### Calculated lattice thermal conductivity at 300 K and minimum optical phonon frequency of crystals of space group R-3m that contain nitrogen

VASP was used with PBEsol to calculate the lattice thermal conductivity at 300 K and minimum optical phonon frequency of 11 crystals of space group R-3m that contain nitrogen. The table gives the results.

```
crystal    lattice thermal conductivity at 300 K (W/(m K))  min. optical phonon at Γ (cm⁻¹)
ScGaIn2N4                                              3.4                            88.93
GaInN2                                                 4.9                           127.12
ZnGeN2                                                 5.6                            93.24
AlIn3N4                                                6.0                            91.88
Y2ScAlN4                                               6.7                           104.02
YSc2InN4                                               9.4                            95.80
ScAl2GaN4                                             11.2                           125.69
Sc3InN4                                               11.7                           109.40
MgSnN2                                                16.7                           189.91
Sc3AlN4                                               21.1                           150.91
SiGe5N8                                               48.2                           149.23
```

In most pairs of crystals, the one with the higher lattice thermal conductivity at 300 K also has the higher minimum optical phonon frequency. YSc2InN4 and GaInN2 break the tendency. With 9.4 W/(m K), the lattice thermal conductivity at 300 K of YSc2InN4 is higher than the 4.9 W/(m K) of GaInN2. Its minimum optical phonon frequency, 95.80 cm⁻¹, is lower than the 127.12 cm⁻¹ of GaInN2. SiGe5N8 and MgSnN2 form another exception. SiGe5N8 has the higher lattice thermal conductivity at 300 K, 48.2 W/(m K) against 16.7 W/(m K). Its minimum optical phonon frequency is nonetheless lower, 149.23 cm⁻¹ against 189.91 cm⁻¹.